Density and volume per atom in a set of crystals of space group P6/mmm

This table covers density and volume per atom for 11 crystals of space group P6/mmm. The numbers come from calculations. They were run in the unnamed plane-wave code with r2SCAN. One column is not computed: the mean atomic mass. It is taken from the formula.

| crystal | density (g/cm³) | mean atomic mass (u) | volume per atom (Å³) |
|---|---|---|---|
| Tl | 11.2 | 204.38 | 30.40 |
| SnSe | 5.8 | 98.84 | 28.45 |
| Ti2Hg | 9.3 | 98.77 | 17.68 |
| Al2Cu | 4.3 | 39.17 | 15.13 |
| CaB2 | 2.8 | 20.57 | 12.18 |
| Sc | 3.0 | 44.96 | 24.73 |
| Ti | 4.7 | 47.87 | 17.06 |
| ZrSi2 | 4.9 | 49.13 | 16.57 |
| BaAu2 | 10.4 | 177.09 | 28.37 |
| TlBi2 | 10.8 | 207.45 | 31.93 |
| Li | 0.5 | 6.94 | 21.03 |

TlBi2 has the largest volume per atom in the table, at 31.93 Å³. CaB2 has the smallest, at 12.18 Å³. A larger volume per atom mostly goes with a higher mean atomic mass. The link is not strict. Not every pair fits. Li has the larger volume per atom, 21.03 Å³ compared with 16.57 Å³ for ZrSi2. Its mean atomic mass, 6.94 u, is lower than the 49.13 u of ZrSi2.